Each of the 10 crystals that contain phosphorus in the table was calculated with LDA in GPAW, and the table gives the resulting effective hole mass, effective electron mass and minimum direct gap. Structural relaxation was carried out in advance with PBE, and the values were calculated for those structures.

```
crystal           hole mass (mₑ)  electron mass (mₑ)  minimum direct gap (eV)
AlGa2As2P (P3m1)            0.13                0.06                      0.6
GaIn2P3 (C222_1)            0.17                0.04                      0.5
AlGaInP3 (Imm2)             0.21                0.11                      1.2
MgSnP2 (I-42d)              0.21                0.10                      1.0
GaP (wurtzite)              0.22                0.17                      1.2
AlGa5P6 (P3m1)              0.25                0.16                      1.2
B4Sb2AsP (P-42m)            0.27                0.32                      0.9
BP (R-3m)                   0.27                0.34                      2.3
B2PN (P3m1)                 0.33                0.41                      1.0
Al4PN3 (Pm)                 0.39                0.25                      0.5
```

The largest effective hole mass in the table belongs to Al4PN3 (0.39 mₑ), the smallest to AlGa2As2P (0.13 mₑ). In most pairs of crystals, the one with the larger effective electron mass also has the larger effective hole mass. The comparison of BP with Al4PN3 runs against the tendency: the effective electron mass of BP is larger (0.34 mₑ against 0.25 mₑ), whereas its effective hole mass is smaller (0.27 mₑ against 0.39 mₑ).